We used VASP with PBE to calculate the gap between filled and empty levels and maximum shift of a host atom of 8 point defects in crystals that contain zinc, and the table summarizes what came out.

```
crystal    crystal structure                                               defect  gap between filled and empty levels (eV)  max. shift of a host atom (Å)
ZnS                      R3m           Zn vacancy (site 5 of 5), cell of 29 atoms                                       0.0                            0.1
ZnSe             zinc blende                     O interstitial, cell of 33 atoms                                       1.1                            0.7
ZnCd3SeS3               P3m1            S vacancy (site 3 of 3), cell of 31 atoms                                       1.2                            0.5
MgZn4O5                   Cm    Mg-on-Zn antisite (site 1 of 4), cell of 30 atoms                                       1.2                            0.0
MgZnO2                  P3m1    Zn-on-Mg antisite (site 2 of 2), cell of 32 atoms                                       1.4                            0.0
Zn2SeS                 P-4m2                   Se-on-S antisite, cell of 32 atoms                                       1.5                            0.1
Zn2CdS3                 P3m1  S vacancy (next to 3 Cd and 1 Zn), cell of 23 atoms                                       1.6                            0.5
Mg5ZnO6                 C2/m  O vacancy (next to 4 Mg and 2 Zn), cell of 23 atoms                                       2.1                            0.3
```

Within this table, the gap between filled and empty levels and the maximum shift of a host atom show no clear relation to each other. Taken as a group, the 3 crystals that contain oxygen average 0.1 Å in maximum shift of a host atom, against 0.4 Å for all other entries.